For this exercise we calculated the surface energy and ionisation energy of 10 films that contain fluorine with PBEsol, using VASP, and collected the results in the table.

| crystal | crystal structure | film | surface energy (J/m²) | ionisation energy (eV) |
|---|---|---|---|---|
| RhF3(11-20) | R-3c | 4.9 Å | 1.1 | 7.0 |
| Li4NF(001) | I4_1/a | 4.9 Å | 0.8 | 2.5 |
| BaZnF4(010) | Cmc2_1 | 21.8 Å | 0.3 | 7.2 |
| K2MnF4(001) | I4/mmm | 13.1 Å | 0.2 | 2.1 |
| Li2MnO2F(010) | Cc | 4.4 Å | 1.3 | 4.1 |
| Li2CrF6(100) | P4_2/mnm | 4.6 Å | 0.8 | 7.6 |
| RbF(001) | rock salt | 16.8 Å | 0.2 | 5.7 |
| SnF2(111) | fluorite | 13.4 Å | 0.1 | 5.5 |
| Na2CuF4(010) | P2_1/c | 13.8 Å | 0.5 | 5.3 |
| AlFeF5(100) | Immm | 7.2 Å | 0.7 | 4.7 |

The ionisation energy ranges from 2.1 eV for K2MnF4(001) to 7.6 eV for Li2CrF6(100). The surface energy does not follow the ionisation energy in any recognisable way in this set.